# Calculated density of states near the Fermi level, formation energy and volume per atom of crystals that contain silicon

We calculate the density of states near the Fermi level, formation energy and volume per atom of 14 crystals that contain silicon with r2SCAN in GPAW, and the following table reports the results.

| crystal | DOS within 0.2 eV of the Fermi level (states/eV per atom) | formation energy (eV/atom) | volume per atom (Å³) |
|---|---|---|---|
| TiSi (Pnma) | 0.276 | -0.799 | 14.8 |
| NiIrSi2 (Pmn2_1) | 0.155 | -0.627 | 13.3 |
| CoPt2RuSi4 (Pm) | 0.175 | -0.625 | 13.9 |
| Ti3PtSi4 (Pm) | 0.559 | -0.594 | 14.8 |
| Ti3WSi4 (Pm) | 0.507 | -0.589 | 14.5 |
| YSi2 (P6/mmm) | 0.551 | -0.566 | 19.1 |
| NbSi2 (P6_422) | 0.351 | -0.535 | 14.6 |
| Zr2HfTiSi4 (Pmm2) | 0.391 | -0.517 | 17.3 |
| ZrNbV2Si4 (Pmm2) | 0.612 | -0.354 | 15.2 |
| Pd3PtSi4 (R3) | 0.321 | -0.301 | 14.6 |
| CoNi3SiGe (P3m1) | 0.562 | -0.269 | 11.0 |
| W2MoSi4Ge2 (C2/m) | 0.085 | -0.211 | 14.0 |
| Ta2SiGe3 (C2) | 0.273 | -0.211 | 15.8 |
| SiGeSn2 (R3m) | 0.142 | 0.193 | 28.1 |

The data reveal no systematic link between the density of states near the Fermi level and the formation energy.